Table of effective electron mass and band gap for crystals of space group I-42m

I calculated the effective electron mass and band gap of 7 crystals of space group I-42m with LDA, using VASP, and the values are collected in the table below. The structures themselves come from an earlier relaxation with PBEsol.

| crystal | electron mass (mₑ) | band gap (eV) |
|---|---|---|
| ZrHf3O8 | 0.776 | 4.3 |
| TaSbO4F2 | 0.430 | 1.9 |
| ZrHf3S8 | 0.213 | 0.9 |
| LaYSc2O6 | 0.989 | 3.2 |
| NaLaHf2O6 | 1.181 | 3.9 |
| LaYAl2O6 | 0.638 | 3.6 |
| ZrHf3Se8 | 0.156 | 0.5 |

As far as I can see, effective electron mass and band gap tend to rise together here. I'd point out LaYSc2O6 and ZrHf3O8 as a counterexample. LaYSc2O6 has an effective electron mass of 0.989 mₑ and ZrHf3O8 one of 0.776 mₑ, while their band gaps are 3.2 eV and 4.3 eV, so the band gap of LaYSc2O6 is smaller.

The series ZrHf3O8 0.776 mₑ, ZrHf3S8 0.213 mₑ, ZrHf3Se8 0.156 mₑ shows the effective electron mass dropping steadily as the element moves down the group. The spread in effective electron mass is set by NaLaHf2O6, at 1.181 mₑ, and ZrHf3Se8, at 0.156 mₑ. If I take only the 3 crystals that contain lanthanum, the effective electron mass averages 0.936 mₑ. The others average 0.394 mₑ.